### Crystals of space group Pmmm that contain molybdenum: formation energy and lattice parameter a

Listed here are 15 crystals of space group Pmmm that contain molybdenum with their formation energy and lattice parameter a, all calculated with PBEsol using the unnamed plane-wave code.

```
crystal     formation energy (eV/atom)   a (Å)
HfNbVMoO8                      −2.5344  3.1039
Ti6NbCu4Mo                     −0.0636  3.1254
Ta3MoC4                        −0.4901  3.1200
Co3Pt3Mo2                      −0.0776  3.6589
Co3Ni3Mo2                      −0.0089  3.4859
TiCu2Mo                         0.0686  2.6517
VNi4Mo                         −0.1850  2.5473
Co3Pd3Mo2                       0.1058  3.5954
Ti3MoSi4                       −0.5136  3.4915
WMoB8                          −0.1869  2.9506
CoNiMo2                        −0.0161  2.6124
Li5MoAsPN                      −0.4994  3.9464
Ti3MoN4                        −1.5327  2.9701
AlIrWMo                        −0.2593  3.1139
MnMoB4                         −0.3088  3.0247
```

The values of lattice parameter a span the interval between VNi4Mo, with 2.5473 Å, and Li5MoAsPN, with 3.9464 Å. No clear pattern links the lattice parameter a to the formation energy in these data. Compare HfNbVMoO8 and AlIrWMo: the lattice parameter a differs little (3.1039 Å against 3.1139 Å), while the formation energy differs markedly (−2.5344 eV/atom against −0.2593 eV/atom).